Sheets that contain hafnium, computed ionisation energy and electron affinity

The table lists the ionisation energy and electron affinity of 17 sheets that contain hafnium, calculated with HSE06@PBE in GPAW 26.7.0. The structures used here were first relaxed with PBE+D3(BJ).

```json
[
  {"crystal": "HfSn3Se8", "form": "single layer", "ionisation energy (eV)": 6.468, "electron affinity (eV)": 5.573},
  {"crystal": "Zr2HfSe6", "form": "single layer", "ionisation energy (eV)": 5.923, "electron affinity (eV)": 4.702},
  {"crystal": "Zr3HfS8", "form": "2 layers", "ionisation energy (eV)": 6.920, "electron affinity (eV)": 4.925},
  {"crystal": "Hf2SnS6", "form": "2 layers", "ionisation energy (eV)": 7.102, "electron affinity (eV)": 5.176},
  {"crystal": "HfS3", "form": "single layer", "ionisation energy (eV)": 6.468, "electron affinity (eV)": 4.435},
  {"crystal": "ZrHfSe3S", "form": "2 layers", "ionisation energy (eV)": 6.073, "electron affinity (eV)": 4.827},
  {"crystal": "ZrHfSn2S8", "form": "single layer", "ionisation energy (eV)": 7.144, "electron affinity (eV)": 4.920},
  {"crystal": "ZrHf3Se7S", "form": "2 layers", "ionisation energy (eV)": 5.988, "electron affinity (eV)": 4.787},
  {"crystal": "Hf4Se5S3", "form": "2 layers", "ionisation energy (eV)": 6.093, "electron affinity (eV)": 4.716},
  {"crystal": "ZrHf2SeS5", "form": "2 layers", "ionisation energy (eV)": 6.554, "electron affinity (eV)": 4.834},
  {"crystal": "HfSe2", "form": "3 layers", "ionisation energy (eV)": 5.869, "electron affinity (eV)": 4.712},
  {"crystal": "HfS2", "form": "parallel, S over Hf", "ionisation energy (eV)": 6.861, "electron affinity (eV)": 4.926},
  {"crystal": "Zr2HfS6", "form": "single layer", "ionisation energy (eV)": 6.914, "electron affinity (eV)": 4.837},
  {"crystal": "ZrHfSe2S2", "form": "2 layers", "ionisation energy (eV)": 6.149, "electron affinity (eV)": 4.930},
  {"crystal": "HfPtSe4", "form": "single layer", "ionisation energy (eV)": 5.537, "electron affinity (eV)": 4.322},
  {"crystal": "ZrHf2S6", "form": "2 layers", "ionisation energy (eV)": 6.879, "electron affinity (eV)": 4.872},
  {"crystal": "HfPt2Se6", "form": "single layer", "ionisation energy (eV)": 5.530, "electron affinity (eV)": 4.304}
]
```

Range of the ionisation energy: from 5.530 eV for HfPt2Se6 to 7.144 eV for ZrHfSn2S8. A higher ionisation energy mostly goes with a larger electron affinity in this table.

ZrHfSn2S8 has a higher ionisation energy than HfSn3Se8 (7.144 eV against 6.468 eV). Its electron affinity is nevertheless smaller: 4.920 eV against 5.573 eV. Averaged over the 10 crystals that contain selenium, the ionisation energy is 6.018 eV. Averaged over the others, it is 6.898 eV.